Worked example: elastic constant C44, Debye temperature, Poisson's ratio and Young's modulus for crystals of space group P3m1 that contain oxygen

The elastic constant C44, Debye temperature, Poisson's ratio and Young's modulus of 17 crystals of space group P3m1 that contain oxygen are given below. These values come from calculations with MACE-MPA-0 in MACE.

\begin{tabular}{lrrrr}
\hline
crystal & C44 (GPa) & elastic Debye temperature (K) & Poisson's ratio & Young's modulus (GPa) \\
\hline
MgHg3S3O & 12.0 & 163.97 & 0.3934 & 35 \\
LuBiO3 & 53.6 & 202.12 & 0.4298 & 61 \\
LuInO3 & 70.4 & 263.47 & 0.4117 & 83 \\
GdLuO3 & 74.9 & 279.85 & 0.3885 & 102 \\
MgCu5O6 & 18.0 & 283.85 & 0.4303 & 54 \\
Zn2CdCuO4 & 17.2 & 288.66 & 0.4011 & 67 \\
LaGdTeO2 & 52.0 & 293.07 & 0.2890 & 110 \\
Zn2CdO3 & 22.6 & 314.39 & 0.3777 & 81 \\
CeYO3 & 62.9 & 324.30 & 0.3660 & 96 \\
LaGdSeO2 & 58.6 & 330.59 & 0.2868 & 128 \\
Zn2CuO3 & 22.4 & 334.02 & 0.3921 & 80 \\
CaZnO2 & 23.7 & 338.95 & 0.3797 & 65 \\
LaGdSO2 & 62.6 & 361.35 & 0.2805 & 137 \\
MgZn8CdO10 & 30.2 & 374.16 & 0.3645 & 99 \\
MgCuO2 & 24.9 & 384.24 & 0.3931 & 80 \\
Mg3Zn4CdO8 & 33.1 & 398.66 & 0.3565 & 98 \\
MgZnO2 & 40.9 & 470.63 & 0.3456 & 117 \\
\hline
\end{tabular}

Compare any two crystals in the table. In most cases, the one with the higher Poisson's ratio has the lower Young's modulus. An example against the trend is LuInO3 compared with CaZnO2. With 0.4117 against 0.3797, LuInO3 has the higher Poisson's ratio. Its Young's modulus, however, is higher: 83 GPa against 65 GPa. Take LaGdSO2 0.2805, LaGdSeO2 0.2868, LaGdTeO2 0.2890. From one member to the next, a single element is replaced by the one below it in its group. Each step increases the Poisson's ratio.